Calculated band gaps of crystals of space group R3m that contain sulfur

The entries of the following table give the band gaps of 13 crystals of space group R3m that contain sulfur, as computed with mBJ in VASP 6.6.1. All structures entering these calculations had previously been relaxed with r2SCAN. Unlike the other columns, the mean atomic mass does not come from the calculations. It is fixed by the formula of each crystal.

```
crystal    mean atomic mass (u)  band gap (eV)
Zn2BeS3                      39            4.3
MgZn2S3                      42            4.0
Zn3BeSeS3                    48            3.7
Zn4CdS5                      53            3.1
Zn5Se2S3                     58            3.0
Zn5Se4S                      67            2.9
CdZnS2                       60            2.9
BeCd3SeS3                    65            2.8
Zn3HgSeS3                    71            2.2
InCdPS                       73            1.9
Cd5Te4S                     110            1.4
CdHgS2                       94            1.4
InCdAsS                      84            1.2
```

At 4.3 eV, the band gap of Zn2BeS3 is largest among these crystals, and at 1.2 eV, that of InCdAsS is smallest. In these crystals, a larger band gap generally goes along with a lower mean atomic mass. Comparing Cd5Te4S with InCdAsS shows a departure from the tendency: Cd5Te4S has the larger band gap (1.4 eV versus 1.2 eV) but the higher mean atomic mass (110 u versus 84 u).